Gap between filled and empty levels and maximum atomic spin moment of point defects in crystals that contain oxygen from calculation

Here you find 9 point defects in crystals that contain oxygen with their gap between filled and empty levels and maximum atomic spin moment, each calculated with r2SCAN+D3(BJ) in the unnamed plane-wave code. A separate r2SCAN relaxation fixed the crystal structures before this step.

| crystal | crystal structure | defect | gap between filled and empty levels (eV) | max. spin moment of an atom (μB) |
|---|---|---|---|---|
| SiGeO4 | C2 | Si vacancy, cell of 35 atoms | 1.3 | 0.67 |
| ZrHfSi2O8 | Cm | 25% V | 1.2 | 0.71 |
| Li2GeO3 | Cmc2_1 | F-doped, cell of 36 atoms | 1.1 | 0.14 |
| Na2LiRh3O6 | C2/m | Rh-on-Na antisite, cell of 36 atoms | 1.0 | 1.37 |
| Y2O3 | R-3c | Li interstitial, cell of 31 atoms | 0.8 | 0.08 |
| MgCdSn2O6 | R3 | V-doped, cell of 40 atoms | 0.8 | 0.79 |
| MgZn5O6 | Cm | Cu-doped, cell of 36 atoms | 0.5 | 0.66 |
| Ba3MgTaNbO9 | P3m1 | Nb interstitial, cell of 31 atoms | 0.4 | 1.27 |
| Li3BiO4 | P2/c | 6.25% F | 0.2 | 0.25 |

Of all entries, the Rh-on-Na antisite in Na2LiRh3O6 shows the largest maximum atomic spin moment (1.37 μB) and the Li interstitial in Y2O3 the smallest (0.08 μB). If you sort by maximum atomic spin moment, the gaps between filled and empty levels come out with no clear pattern. A similar maximum atomic spin moment does not guarantee a similar gap between filled and empty levels: the Si vacancy in SiGeO4 and Cu-doped MgZn5O6 have 0.67 μB and 0.66 μB, but 1.3 eV and 0.5 eV.